Below are the calculated density of states near the Fermi level, Fermi velocity and volume per atom of 8 crystals of three elements. All values come from PBEsol calculations in GPAW.

| crystal | structure | DOS within 0.2 eV of the Fermi level (states/eV per atom) | mean Fermi velocity (×10⁵ m/s) | volume per atom (Å³) |
|---|---|---|---|---|
| Co2BiP | P-6m2 | 0.5 | 4.5 | 14.9 |
| Al2PtIr | P4/mmm | 0.4 | 5.4 | 13.9 |
| Co2NiSn | F-43m | 1.6 | 1.8 | 12.6 |
| HfGaNi2 | Heusler | 0.7 | 3.6 | 13.6 |
| NbVN2 | P3m1 | 0.5 | 2.7 | 11.6 |
| LiY2Ru | Heusler | 0.6 | 4.5 | 20.2 |
| SnPbAs2 | R3m | 0.5 | 6.2 | 29.5 |
| Nb2PbS | Imm2 | 0.7 | 2.7 | 18.9 |

Of the crystals listed, SnPbAs2 has the largest volume per atom (29.5 Å³) and NbVN2 the smallest (11.6 Å³). The Fermi velocity and the volume per atom tend to rise together: a higher Fermi velocity usually comes with a larger volume per atom. The tendency fails for Al2PtIr and Nb2PbS. Although Al2PtIr has the higher Fermi velocity, 5.4 ×10⁵ m/s against 2.7 ×10⁵ m/s, its volume per atom of 13.9 Å³ is smaller than the 18.9 Å³ of Nb2PbS.